Table of mean nearest-neighbour distance and longitudinal speed of sound for crystals that contain cadmium

This entry lists 13 crystals that contain cadmium together with their mean nearest-neighbour distance and longitudinal speed of sound, which I obtained from PET-MAD-S 1.6 calculations in UPET.

```
crystal       structure  mean nearest-neighbour distance (Å)  longitudinal speed of sound (km/s)
Mg2CdC3N6          C2/m                               1.4828                               6.614
In2CdO4          spinel                               2.1873                               5.401
CdSi4              Fmmm                               2.4423                               5.083
ZnCd2S3           I-4m2                               2.4461                               4.464
MgZnCd2TeS3          Pm                               2.4562                               4.233
CdCu2SiSe4          I-4                               2.3812                               4.184
Cd4TeS3              Cm                               2.5829                               3.757
Cd2Sn2Sb3P           C2                               2.6655                               3.622
ZnCd3Te2Se2        Cmm2                               2.6059                               3.458
CdHg2SnSe4         Pmmm                               2.8685                               3.348
Ba4CdSnAs4           Cm                               2.9427                               3.312
Cd3Te2Se           Imm2                               2.7244                               3.203
Cd4Hg2Te4SeS         C2                               2.7203                               3.071
```

In this set the longitudinal speed of sound is lowest for Cd4Hg2Te4SeS (3.071 km/s) and highest for Mg2CdC3N6 (6.614 km/s). I see the mean nearest-neighbour distance and the longitudinal speed of sound moving in opposite directions in most cases: a crystal with a larger mean nearest-neighbour distance usually has a lower longitudinal speed of sound. Compare ZnCd2S3 with CdCu2SiSe4: the first has the larger mean nearest-neighbour distance (2.4461 Å against 2.3812 Å) and still the higher longitudinal speed of sound (4.464 km/s against 4.184 km/s).